**Ionisation energy, electron affinity and band gap of films that contain phosphorus**

I calculated the ionisation energy, electron affinity and band gap of 6 films that contain phosphorus with PBEsol, using CP2K, and collect the results in the table below. The crystal structures were relaxed beforehand with LDA.

| crystal | crystal structure | film | ionisation energy (eV) | electron affinity (eV) | band gap (eV) |
|---|---|---|---|---|---|
| Al3As2P(100) | I-4m2 | 3.9 Å | 5.88 | 3.9 | 1.94 |
| AlGa4P5(11-20) | R3m | 7.6 Å | 5.49 | 4.4 | 1.11 |
| Al3GaAsP3(11-20) | R3m | 9.7 Å | 5.45 | 4.7 | 0.79 |
| InBP2(11-20) | R3m | 3.6 Å | 5.42 | 4.3 | 1.16 |
| GaP(10-10) | wurtzite | 13.2 Å | 5.28 | 4.1 | 1.21 |
| Al2Ga2As3P(11-20) | R3m | 9.8 Å | 5.09 | 4.4 | 0.67 |

The electron affinity ranges from 3.9 eV for Al3As2P(100) to 4.7 eV for Al3GaAsP3(11-20). As a rule, though not without exception, a crystal with a larger band gap has a smaller electron affinity here. The trend breaks down for Al3GaAsP3(11-20) relative to Al2Ga2As3P(11-20). Its band gap is larger, at 0.79 eV against 0.67 eV, but its electron affinity is larger, at 4.7 eV against 4.4 eV.